In a series of unnamed-code calculations with PBE, the minimum optical phonon frequency and lattice parameter c were determined for 8 crystals of the WC type, and the table summarizes the outcome.

```
crystal  min. optical phonon at Γ (cm⁻¹)   c (Å)
CaEu                               59.17  6.4657
InHg                               32.20  4.9253
MoC                               519.48  2.8254
HfGa                               88.31  4.6419
MoP                               391.90  3.1944
WC                                566.23  2.8474
LuHf                               74.33  5.2329
AlAg                              122.81  4.4390
```

The calculated minimum optical phonon frequency reaches its largest value for WC, namely 566.23 cm⁻¹, and its smallest for InHg, namely 32.20 cm⁻¹. The lattice parameter c and the minimum optical phonon frequency broadly move in opposite directions, so that crystals whose lattice parameter c is larger usually have a lower minimum optical phonon frequency. Not all crystals follow the trend, as CaEu and InHg show. The lattice parameter c is larger for CaEu (6.4657 Å versus 4.9253 Å), but the minimum optical phonon frequency of CaEu, 59.17 cm⁻¹, is higher than that of InHg, 32.20 cm⁻¹.